### Crystals of space group Pmmn: density and lattice parameter a

Calculated values (optB88-vdW, CP2K 2026.2) of the density and lattice parameter a for 12 crystals of space group Pmmn follow. The formula alone determines the mean atomic mass given in the table.

| crystal | density (g/cm³) | a (Å) | mean atomic mass (u) |
|---|---|---|---|
| RuB2 | 7.4 | 2.8834 | 40.9 |
| ZrTiSi2 | 4.8 | 3.7001 | 48.8 |
| CaCu2O3 | 4.7 | 4.1962 | 35.9 |
| RhSBr | 5.3 | 3.6014 | 71.6 |
| WMoSe4 | 7.6 | 3.3497 | 99.3 |
| ZrTiC2 | 5.9 | 3.2818 | 40.8 |
| Hf2CN | 13.2 | 3.2460 | 95.7 |
| ZrTiGe2 | 6.5 | 3.8372 | 71.1 |
| HfBrN | 7.1 | 3.5694 | 90.8 |
| HfNCl | 6.7 | 3.4840 | 76.0 |
| Nb2O5 | 4.4 | 3.8423 | 38.0 |
| CoSBr | 4.7 | 3.4240 | 57.0 |

On the whole, as density rises, lattice parameter a falls, with some departures. Compare ZrTiGe2 with CoSBr: density 6.5 g/cm³ against 4.7 g/cm³, lattice parameter a 3.8372 Å against 3.4240 Å. The density of ZrTiGe2 is higher, yet its lattice parameter a is larger. HfBrN has a higher density than ZrTiC2 (7.1 g/cm³ against 5.9 g/cm³), yet a larger lattice parameter a (3.5694 Å against 3.2818 Å). This pair is a further exception.